The table lists the minimum direct gaps of 13 crystals of two elements, calculated with r2SCAN0 in VASP 6.6.1. The calculations start from structures already relaxed with r2SCAN. Unlike the other columns, the mean atomic mass follows directly from the formula.

```
crystal	structure	mean atomic mass (u)	minimum direct gap (eV)
SiO2	Pccn	20	8.651
NiF2	P4_2/mnm	32	7.904
MgO	NiAs type	20	7.556
CoF2	P4_2/mnm	32	6.570
MnF2	P4_2/mnm	31	6.174
Nb2O5	Pbam	38	5.068
MgTe	wurtzite	76	4.341
AlN	WC type	20	4.006
V2O5	Pbam	26	3.574
ZnTe	wurtzite	96	3.262
LaN	P6_3/mmc	76	2.135
Si7Sn	I-42m	39	1.893
GeTe	R3m	100	1.691
```

Crystals with a higher mean atomic mass mostly have a smaller minimum direct gap. Compare NiF2 with AlN: NiF2 has the higher mean atomic mass (32 u versus 20 u) but the larger minimum direct gap (7.904 eV versus 4.006 eV). The mean minimum direct gap is 6.883 eV for the 3 crystals that contain fluorine and 4.218 eV for all others.